Calculated mean nearest-neighbour distance and density of crystals of space group Imm2

This section reports the mean nearest-neighbour distance and density of 8 crystals of space group Imm2. The values were computed at the PET-OMAD-S level using UPET. Mean atomic masses are taken from the formula of each crystal.

```
crystal     mean atomic mass (u)  mean nearest-neighbour distance (Å)  density (g/cm³)
WMoC2                      75.95                                 2.18            12.31
Hg2PbTe2Se                157.09                                 2.80             7.25
Ge9Pb                      86.09                                 2.48             5.86
AlIn2Sb2N                  85.69                                 2.42             5.77
NbSbAs2I2                 103.05                                 2.69             5.70
YScGa2SbN5                 46.51                                 2.08             5.39
BaCaGa4O8                  41.74                                 1.95             5.00
Al3GaInAs5                 64.01                                 2.48             4.45
```

The mean nearest-neighbour distance ranges from 1.95 Å for BaCaGa4O8 to 2.80 Å for Hg2PbTe2Se. A higher mean atomic mass usually goes together with a larger mean nearest-neighbour distance in this table. AlIn2Sb2N and Al3GaInAs5 run against this tendency. AlIn2Sb2N has the higher mean atomic mass (85.69 u against 64.01 u), yet its mean nearest-neighbour distance is smaller (2.42 Å against 2.48 Å).